Please find below the density of states near the Fermi level, mean nearest-neighbour distance and work function of 8 films with (110) faces, which I calculated with r2SCAN in the unnamed plane-wave code.

| crystal | crystal structure | film | DOS within 0.2 eV of the Fermi level (states/eV per atom) | mean nearest-neighbour distance (Å) | work function (eV) |
|---|---|---|---|---|---|
| RuOsB4(110) | Pmm2 | 9.7 Å | 0.30 | 1.90 | 5.4 |
| LaC2(110) | – | 14 Å, La at the surface | 0.31 | 1.74 | 2.2 |
| Ta8Au(110) | I4/mmm | 6.8 Å | 1.16 | 2.80 | 4.7 |
| NbWO2(110) | – | 8 Å, W at the surface | 0.45 | 2.08 | 4.3 |
| V2In(110) | I4/mmm | 6.7 Å | 1.09 | 2.50 | 4.5 |
| MgSc(110) | CsCl type | 12.6 Å | 1.26 | 3.08 | 3.9 |
| Ru2Mo(110) | C2/m | 7.8 Å | 0.93 | 2.51 | 4.1 |
| Hf2Au(110) | – | 9 Å, Au at the surface | 1.21 | 2.88 | 4.0 |

In the table, MgSc(110) has the largest mean nearest-neighbour distance and LaC2(110) the smallest mean nearest-neighbour distance, with values of 3.08 Å and 1.74 Å respectively. The density of states near the Fermi level and the mean nearest-neighbour distance tend to rise together: crystals with a higher density of states near the Fermi level mostly show a larger mean nearest-neighbour distance. An exception can be seen in LaC2(110), whose density of states near the Fermi level (0.31 states/eV per atom) is higher than that of RuOsB4(110) (0.30 states/eV per atom), while its mean nearest-neighbour distance (1.74 Å) is smaller than that of RuOsB4(110) (1.90 Å).